Nickel-doped crystals that contain cobalt: change in volume per atom and distance to the site's neighbours

This brief covers 8 nickel-doped crystals that contain cobalt. Their change in volume per atom and distance to the site's neighbours were calculated with PET-OMat-S, run in UPET.

| crystal | crystal structure | defect | change in volume (%) | mean distance to neighbours (Å) |
|---|---|---|---|---|
| AlFeCo2 | Heusler | Ni-doped, cell of 32 atoms | -0.30 | 2.4786 |
| TiAlCo2 | Heusler | Ni-doped, cell of 32 atoms | 0.37 | 2.5364 |
| AlCo2Si2 | P-3m1 | Ni-doped, cell of 30 atoms | -0.74 | 2.4079 |
| HfCo2 | cubic Laves | Ni-doped, cell of 24 atoms | 0.15 | 2.4390 |
| MnCo2Ge | Heusler | Ni-doped, cell of 32 atoms | 0.27 | 2.4990 |
| Co2B | I4/mcm | Ni-doped, cell of 24 atoms | 0.02 | 2.4634 |
| Co | hcp | Ni-doped, cell of 36 atoms | 0.00 | 2.4836 |
| HfCoBi | half-Heusler | Ni-doped, cell of 24 atoms | 0.30 | 2.7096 |

- Ni-doped TiAlCo2 has the largest change in volume per atom (0.37 %), while Ni-doped AlCo2Si2 has the smallest change in volume per atom (-0.74 %).
- The change in volume per atom and the distance to the site's neighbours broadly move together: crystals with a larger change in volume per atom generally have a larger distance to the site's neighbours.
- For Ni-doped HfCo2 and Ni-doped AlFeCo2 the order is different: Ni-doped HfCo2 has the larger change in volume per atom (0.15 % versus -0.30 %), while its distance to the site's neighbours (2.4390 Å) is smaller than that of Ni-doped AlFeCo2 (2.4786 Å).
- Averaged over the 3 crystals that contain aluminium, the change in volume per atom is -0.22 %. The remaining crystals average 0.15 %.